### Volume per atom, Fermi velocity and formation energy of crystals of two elements

Computed with SCAN+rVV10 (VASP): volume per atom, Fermi velocity and formation energy for 13 crystals of two elements. The mean atomic mass column is taken from the formula, not calculated.

```
crystal    structure  volume per atom (Å³)  mean Fermi velocity (×10⁵ m/s)  formation energy (eV/atom)  mean atomic mass (u)
AsS        NiAs type                 18.34                           9.364                       0.242                  53.5
MnAg3     Cu3Au type                 16.59                           9.067                       0.063                  94.6
CuAg            R-3m                 14.25                          12.811                       0.134                  85.7
CoGe2       fluorite                 14.30                           6.547                      -0.169                  68.1
PdRh2           Immm                 13.85                           3.357                       0.086                 104.1
Ta3Nb          Fm-3m                 17.54                           5.847                       0.000                 158.9
AsS        rock salt                 18.61                          11.665                       0.152                  53.5
MnCu3     Cu3Au type                 12.20                           6.164                       0.011                  61.4
FeSe       rock salt                 17.60                           1.914                      -0.020                  67.4
AsS         wurtzite                 23.46                           4.144                       0.368                  53.5
MnAu3     Cu3Au type                 16.50                           8.366                      -0.223                 161.5
AsS      zinc blende                 25.23                           7.343                       0.495                  53.5
SnSe       CsCl type                 24.42                           6.833                      -0.082                  98.8
```

Sorting by the formation energy does not sort the Fermi velocity in any clear way. The highest Fermi velocity belongs to CuAg (12.811 ×10⁵ m/s) and the lowest to FeSe (1.914 ×10⁵ m/s).